**Density of states near the Fermi level and density of crystals of space group I4/mmm**

Calculations with PBE in GPAW gave the density of states near the Fermi level and density of the 12 crystals of space group I4/mmm listed here.

| crystal | DOS within 0.2 eV of the Fermi level (states/eV per atom) | density (g/cm³) |
|---|---|---|
| YNi2Si2 | 0.6 | 5.787 |
| CaNi2Si2 | 0.6 | 4.577 |
| ZrAu2 | 0.6 | 14.037 |
| Nb2Se5 | 0.5 | 3.437 |
| Hf2Cu | 0.5 | 12.308 |
| Mg2Bi | 0.4 | 5.495 |
| ScAg2 | 0.4 | 7.604 |
| Al2Ga | 0.4 | 3.990 |
| LaNi2P2 | 0.4 | 6.786 |
| LaIr2Si2 | 0.4 | 10.802 |
| MgCu2 | 0.3 | 5.813 |
| Al3Ru2 | 0.3 | 6.787 |

At 14.037 g/cm³, ZrAu2 showed the highest density of the table. Nb2Se5 showed the lowest density, at 3.437 g/cm³. The density showed no clear dependence on density of states near the Fermi level across the table.